## Table of mean nearest-neighbour distance and c-axis product of resistivity and mean free path for crystals that contain nickel

This table covers 12 crystals that contain nickel. For each, it gives the mean nearest-neighbour distance and c-axis product of resistivity and mean free path. We calculated them with PBE in VASP 6.6.1.

```
crystal            mean nearest-neighbour distance (Å)  c-axis product of resistivity and mean free path (×10⁻¹⁶ Ω m²)
CsNi2Se2 (I4/mmm)                               2.6482                                                           85.32
Al3NiAg (P3m1)                                  2.4880                                                           19.87
Fe2NiCu (P3m1)                                  2.5059                                                           14.21
NiAgRu2 (P4mm)                                  2.6248                                                           12.67
AlCoNi2 (R3m)                                   2.4662                                                           11.96
FeCoNi2 (P-3m1)                                 2.4945                                                           10.56
CoNiRu2 (P-6m2)                                 2.5443                                                           10.53
LaNi2Sn2 (I4/mmm)                               2.7173                                                           10.05
NiCu2Ag (P4mm)                                  2.5450                                                            9.97
NiCuRu (P3m1)                                   2.5383                                                            9.39
NiAs (NiAs type)                                2.4553                                                            7.76
NiRu (P4/nmm)                                   2.5513                                                            6.44
```

The c-axis product of resistivity and mean free path and the mean nearest-neighbour distance show no clear relation in this table. The c-axis product of resistivity and mean free path ranges from 6.44 ×10⁻¹⁶ Ω m² for NiRu to 85.32 ×10⁻¹⁶ Ω m² for CsNi2Se2.